We calculated the maximum zone-centre phonon frequencies without LO shift of 20 crystals that contain osmium with PBEsol, using VASP, and collected the results in the table. Mean atomic masses were taken from the formulas, not from the calculations.

| crystal | max. phonon at Γ, no LO shift (cm⁻¹) | mean atomic mass (u) |
|---|---|---|
| Na2OsBr6 (Fm-3m) | 233 | 79.51 |
| Nb3Os (Pm-3n) | 307 | 117.24 |
| Mg2OsH6 (Fm-3m) | 2097 | 27.21 |
| Ni2OsSi (Heusler) | 226 | 83.93 |
| Al4RuOs (C2/m) | 460 | 66.54 |
| LiOsO3 (R3c) | 703 | 49.03 |
| OsS2 (Pnnm) | 517 | 84.78 |
| TaAlOs2 (Heusler) | 308 | 147.10 |
| LuYCuOs (F-43m) | 184 | 129.41 |
| OsRe3 (Pm-3n) | 250 | 187.22 |
| ZrOs2 (P6_3/mmc) | 242 | 157.23 |
| LuYZnOs (F-43m) | 186 | 129.87 |
| OsS2 (Pa-3) | 467 | 84.78 |
| Ba2OsH6 (Fm-3m) | 1861 | 52.33 |
| ZrOs (CsCl type) | 186 | 140.73 |
| OsSnO (Pmn2_1) | 566 | 108.31 |
| NbAlOs2 (Heusler) | 311 | 125.09 |
| OsB2 (P6_3/mmc) | 726 | 70.62 |
| VAlOs2 (Heusler) | 356 | 114.60 |
| OsS2 (rutile) | 520 | 84.78 |

As a rule, the higher the maximum zone-centre phonon frequency without LO shift, the lower the mean atomic mass, though not without exceptions. Not every pair follows this. For NbAlOs2 and Ni2OsSi the maximum zone-centre phonon frequency without LO shift is 311 cm⁻¹ and 226 cm⁻¹, and the mean atomic mass is 125.09 u and 83.93 u, so NbAlOs2 has the higher maximum zone-centre phonon frequency without LO shift but the higher mean atomic mass. Start with the extremes: the maximum zone-centre phonon frequency without LO shift is highest for Mg2OsH6, at 2097 cm⁻¹, and lowest for LuYCuOs, at 184 cm⁻¹. A series in which one element moves down its group shows the maximum zone-centre phonon frequency without LO shift decreasing at every step: VAlOs2 356 cm⁻¹, NbAlOs2 311 cm⁻¹, TaAlOs2 308 cm⁻¹.